Computed outward shift of the neighbours, defect formation energy and maximum shift of a host atom of point defects in crystals that contain nitrogen

For 10 point defects in crystals that contain nitrogen, we calculated the outward shift of the neighbours, defect formation energy and maximum shift of a host atom with SevenNet-0+D3(BJ) in SevenNet, and the results are collected below.

```
crystal,crystal structure,defect,mean outward shift of neighbours (Å),defect formation energy (eV),max. shift of a host atom (Å)
AlIn3N4,Pm,"In-on-Al antisite, cell of 32 atoms",0.23,2.5,0.25
Ti3N2O3,Cmcm,"O vacancy (3-fold site), cell of 47 atoms",0.22,5.0,0.31
Al2GaIn2N5,R3m,"In-on-Al antisite (site 1 of 2), cell of 30 atoms",0.21,2.7,0.22
YScAl2In2N6,P3m1,"Al vacancy (site 2 of 2), cell of 35 atoms",0.17,5.8,0.18
GaInN2,Pmc2_1,"In vacancy, cell of 31 atoms",0.11,6.2,0.27
Sc2AlGaN4,I-4,"Ga-on-Al antisite, cell of 32 atoms",0.06,1.9,0.06
Nb2VN3,Pmn2_1,"N vacancy (next to 4 Nb and 2 V), cell of 23 atoms",0.02,2.9,0.10
NaTaN2,R-3m,"Na vacancy, cell of 27 atoms",0.02,2.7,0.08
ScAl5N6,R3,"N vacancy (site 2 of 4), cell of 23 atoms",-0.01,5.6,0.11
Ge3N4,P6_3/m,"N vacancy (site 1 of 2), cell of 27 atoms",-0.17,2.4,0.17
```

On the whole, crystals with a larger outward shift of the neighbours also have a larger maximum shift of a host atom, though the trend is not strict. One exception is the Ga-on-Al antisite in Sc2AlGaN4 against the N vacancy in Ge3N4: the Ga-on-Al antisite in Sc2AlGaN4 has the larger outward shift of the neighbours (0.06 Å against −0.17 Å), yet its maximum shift of a host atom is smaller, at 0.06 Å compared with 0.17 Å. Another counter-example: although the In-on-Al antisite in Al2GaIn2N5 has a larger outward shift of the neighbours than the In vacancy in GaInN2 (0.21 Å and 0.11 Å respectively), its maximum shift of a host atom is smaller, at 0.22 Å compared with 0.27 Å.

All defects are taken as neutral, with energies referred to the pure elements for any atoms added or removed.